**Computed volume per atom and elastic constant C11 of selected crystals of space group P-6m2**

Listed here are 11 crystals of space group P-6m2 together with their volume per atom and elastic constant C11. The values come from PET-OMat-S calculations run in UPET.

| crystal | volume per atom (Å³) | C11 (GPa) |
|---|---|---|
| Cr2WN3 | 9.019 | 462.20 |
| Ta2WN3 | 10.784 | 625.73 |
| MgHfCu2O4 | 12.333 | 164.71 |
| Ni2Ru2SiGe | 12.550 | 340.84 |
| Ir4SiGe | 14.364 | 289.75 |
| In2NiCu2Pd | 15.663 | 22.57 |
| Fe2GeSn | 16.291 | 183.11 |
| Pd3Ge2 | 16.946 | 157.68 |
| Y2MgSiS6 | 23.046 | 75.92 |
| BaLu2Zr | 32.112 | 60.75 |
| Pb3Te2Se | 33.900 | 50.50 |

At 33.900 Å³, the volume per atom of Pb3Te2Se is the largest in the set. At the other end is Cr2WN3, with 9.019 Å³. On the whole, the volume per atom and the elastic constant C11 move in opposite directions: a larger volume per atom mostly goes with a lower elastic constant C11.

The trend does not hold for Y2MgSiS6 and In2NiCu2Pd. Although Y2MgSiS6 has a larger volume per atom (23.046 Å³ versus 15.663 Å³), its elastic constant C11 is higher, at 75.92 GPa compared with 22.57 GPa. Ir4SiGe and MgHfCu2O4 also run against the tendency: Ir4SiGe has the larger volume per atom (14.364 Å³ against 12.333 Å³), yet its elastic constant C11 is higher (289.75 GPa against 164.71 GPa).